The table lists elastic constant C44, minimum direct gap and elastic constant C33 for 8 crystals that contain oxygen, calculated with r2SCAN+rVV10 in VASP.

| crystal | structure | C44 (GPa) | minimum direct gap (eV) | C33 (GPa) |
|---|---|---|---|---|
| BPO4 | I-4 | 74 | 8.522 | 182 |
| BAsO4 | I-4 | 57 | 5.774 | 123 |
| PbAs2O6 | P-31m | 50 | 3.280 | 161 |
| ZrSiO4 | I-4m2 | 42 | 3.801 | 338 |
| SnPb3O6 | R3 | 26 | 2.451 | 34 |
| SnPbO2 | P4/nmm | 24 | 1.885 | 30 |
| InAgO2 | R-3m | 7 | 1.492 | 333 |
| Ge3SnO6 | R3 | 7 | 3.570 | 35 |

Crystals with a higher elastic constant C44 mostly have a larger minimum direct gap as well. An exception appears with SnPb3O6 (elastic constant C44 26 GPa, minimum direct gap 2.451 eV) and Ge3SnO6 (elastic constant C44 7 GPa, minimum direct gap 3.570 eV): the crystal with the higher elastic constant C44, SnPb3O6, has the smaller minimum direct gap. Averaged over the 3 crystals that contain lead, the minimum direct gap is 2.539 eV, against 4.632 eV for the rest.